### Calculated outward shift of the neighbours and maximum shift of a host atom of point defects in crystals that contain hafnium

For each of 10 point defects in crystals that contain hafnium, the workflow calculated the outward shift of the neighbours and maximum shift of a host atom with PBEsol, using VASP. The results are collected in the following table.

```
crystal      crystal structure                                                              defect  mean outward shift of neighbours (Å)  max. shift of a host atom (Å)
HfTiNbC3                  P3m1                                 Nb-on-Hf antisite, cell of 24 atoms                                 -0.03                           0.03
HfSiS                   P4/nmm  S vacancy, −1% biaxial strain in the (001) plane, cell of 23 atoms                                 -0.02                           0.05
HfTi3CN                   Amm2                                   C-on-N antisite, cell of 24 atoms                                  0.02                           0.03
HfW2               cubic Laves                                  Hf-on-W antisite, cell of 24 atoms                                  0.04                           0.04
HfB2                    P6/mmm                                         B vacancy, cell of 23 atoms                                  0.04                           0.04
Hf3C2N                    Immm                                         N vacancy, cell of 29 atoms                                  0.07                           0.10
Ba2ZrHfO6               P4/mmm                                        Hf vacancy, cell of 39 atoms                                  0.11                           0.17
HfVO4                     Cmmm                                         V vacancy, cell of 23 atoms                                  0.19                           0.34
RbHf2GaO6               P4/mmm                           O vacancy (4-fold site), cell of 29 atoms                                  0.20                           0.88
HfTi4Pb5O15                 Cm                          Ti vacancy (site 2 of 4), cell of 24 atoms                                  0.26                           1.25
```

A mean maximum shift of a host atom of 0.66 Å is found for the 4 crystals that contain oxygen, and one of 0.05 Å for the remaining crystals. For most pairs of crystals in the table, the one whose outward shift of the neighbours is larger also has the larger maximum shift of a host atom. The tendency does not hold for the Hf-on-W antisite in HfW2 and the S vacancy in HfSiS. Here the crystal with the larger outward shift of the neighbours is the Hf-on-W antisite in HfW2 (0.04 Å against -0.02 Å), but the maximum shift of a host atom of the Hf-on-W antisite in HfW2 (0.04 Å) is smaller than that of the S vacancy in HfSiS (0.05 Å).